Calculated band gaps of crystals that contain selenium

Calculations with PBEsol in FLEUR MaX-R8.1 were carried out for 12 crystals that contain selenium. The table gives the resulting band gaps. Prior to these calculations, all structures were relaxed with PBE. The mean atomic mass is obtained from the composition and does not depend on the calculations.

```
crystal    structure  mean atomic mass (u)  band gap (eV)
Pb2SeS        P4/mmm                131.36            0.3
Cd5SeS4          R3m                 76.93            0.5
MgZnSe2         Cmmm                 61.91            1.7
ZnHg2SeS2       P3m1                101.61            0.0
Na3PSe4        I-43m                 51.98            1.1
Pb2TeSe         R-3m                155.24            0.6
Hf2Si2SeS       P4mm                 87.36            0.0
MgPbTeSe        P3m1                109.52            0.8
Pb5Te3SeS       I4mm                152.98            0.5
MgZn3Se4       Pm-3m                 67.04            0.0
HgSe        wurtzite                139.78            0.0
GaCuSeS           Cc                 61.08            0.2
```

The 3 crystals that contain magnesium have a mean band gap of 0.8 eV, compared with 0.4 eV for the remaining ones. Sorting the crystals by band gap does not bring out any consistent trend in the mean atomic mass.

These results do not demonstrate that all of the crystals can be made, and some exist only as hypothetical structures.